# Fermi velocity, density of states near the Fermi level and mean nearest-neighbour distance for crystals that contain aluminium

Listed below are 13 crystals that contain aluminium with their Fermi velocity, density of states near the Fermi level and mean nearest-neighbour distance. All values were calculated with optB88-vdW, using VASP 6.6.1.

```
crystal,mean Fermi velocity (×10⁵ m/s),DOS within 0.2 eV of the Fermi level (states/eV per atom),mean nearest-neighbour distance (Å)
LiAlAg2 (Heusler),12.0,0.28,2.7392
Cr2Al (I4/mmm),2.8,0.85,2.4496
HfAlPd (half-Heusler),1.5,1.79,2.6824
TiAl3 (Cmmm),4.6,0.56,2.7410
AlBPN (Pmm2),7.9,0.18,1.7961
TiAl2Ag (P3m1),2.3,0.95,2.8183
AlAu2 (I4/mmm),11.7,0.24,2.7590
TiAl (P4/mmm),3.6,0.91,2.8140
TaAlNi2 (Heusler),3.5,0.59,2.5880
VAlNi2 (Heusler),2.3,0.96,2.5067
AlCuAg (P3m1),9.4,0.31,2.6289
Al3Cu (C2/m),11.3,0.33,2.6758
ScAl (CsCl type),4.4,0.41,2.9190
```

Broadly, as the density of states near the Fermi level rises here, the Fermi velocity falls. One exception: LiAlAg2 has a higher density of states near the Fermi level than AlBPN, 0.28 states/eV per atom against 0.18 states/eV per atom, but a higher Fermi velocity, 12.0 ×10⁵ m/s against 7.9 ×10⁵ m/s. HfAlPd has the highest density of states near the Fermi level in the table, at 1.79 states/eV per atom, and AlBPN the lowest, at 0.18 states/eV per atom.